# Results for crystals of space group Pmm2 that contain phosphorus: formation energy, density and lattice parameter a

Each of the 12 crystals of space group Pmm2 that contain phosphorus below is given with its formation energy, density and lattice parameter a. These were calculated with PET-OMat-S in UPET.

| crystal | formation energy (eV/atom) | density (g/cm³) | a (Å) |
|---|---|---|---|
| Ta2NbCrP4 | -0.7630 | 8.62 | 3.283 |
| In2Au2SbAs2P | 0.0285 | 7.03 | 4.424 |
| Co2Ni2AsP3 | -0.4029 | 6.59 | 3.456 |
| In4Sb2PN | 0.0779 | 5.59 | 4.236 |
| In6As4PN | -0.1205 | 5.42 | 4.205 |
| In4As3P | -0.2298 | 5.15 | 4.335 |
| In3AsP2 | -0.2273 | 4.85 | 4.268 |
| In6AsP5 | -0.2294 | 4.72 | 4.239 |
| GaIn3AsP3 | -0.2529 | 4.69 | 4.164 |
| Na4Cr4As3P | -0.2732 | 3.97 | 4.102 |
| Al3InAsP3 | -0.4826 | 3.31 | 4.008 |
| Al5GaP6 | -0.5939 | 2.59 | 3.895 |

The lattice parameter a is largest for In2Au2SbAs2P (4.424 Å) and smallest for Ta2NbCrP4 (3.283 Å). The formation energy and the lattice parameter a tend to go together. A higher formation energy usually comes with a larger lattice parameter a. In4Sb2PN and In4As3P go against this. The formation energy of In4Sb2PN is higher, 0.0779 eV/atom against -0.2298 eV/atom. Yet its lattice parameter a is smaller, 4.236 Å against 4.335 Å. The table can be split by whether the crystals contain indium. The 8 that do have a mean lattice parameter a of 4.235 Å. The others have a mean of 3.684 Å.

Not all of these crystals may be possible to make. The calculations do not show this. Some are known only on paper.